## Computed minimum direct gaps for a set of crystals that contain barium

The following table gives calculated values for the minimum direct gaps of 10 crystals that contain barium. The calculations were carried out in VASP 6.6.1 with HSE06. These calculations start from crystal structures that had been relaxed with PBE. Unlike the other columns, the mean atomic mass does not come from the calculations but from the formula of each crystal.

| crystal | minimum direct gap (eV) | mean atomic mass (u) |
|---|---|---|
| Ba4ZrHf2TiO12 (I4mm) | 4.20 | 61.87 |
| Ba2TiPbO6 (Amm2) | 2.15 | 62.57 |
| BaMg2As2 (P-3m1) | 2.07 | 67.16 |
| Ba2ZnMoO6 (Fm-3m) | 3.56 | 53.20 |
| Ba2ScNbO6 (Fm-3m) | 4.13 | 50.85 |
| BaCaRe2H18 (P-3m1) | 4.67 | 25.82 |
| Ba6SiTeN2 (P-6m2) | 0.79 | 100.77 |
| BaAgAs (P6_3/mmc) | 0.59 | 106.71 |
| BaTiO3 (R3m) | 4.49 | 46.64 |
| BaSrHfTiO6 (Pmmm) | 3.89 | 54.73 |

Of the crystals in the table, BaCaRe2H18 has the largest minimum direct gap, 4.67 eV, and BaAgAs has the smallest, 0.59 eV. Broadly speaking, the mean atomic mass decreases as the minimum direct gap increases in this set, so that a larger minimum direct gap generally means a lower mean atomic mass. Not every crystal fits this picture. For Ba4ZrHf2TiO12 the minimum direct gap is 4.20 eV, which is larger than the 3.56 eV of Ba2ZnMoO6, but for Ba2ZnMoO6 the mean atomic mass is 53.20 u, and that of Ba4ZrHf2TiO12, 61.87 u, is higher. Of the crystals in the table, 6 contain oxygen. Their mean minimum direct gap is 3.74 eV, whereas the remaining crystals have a mean of 2.03 eV.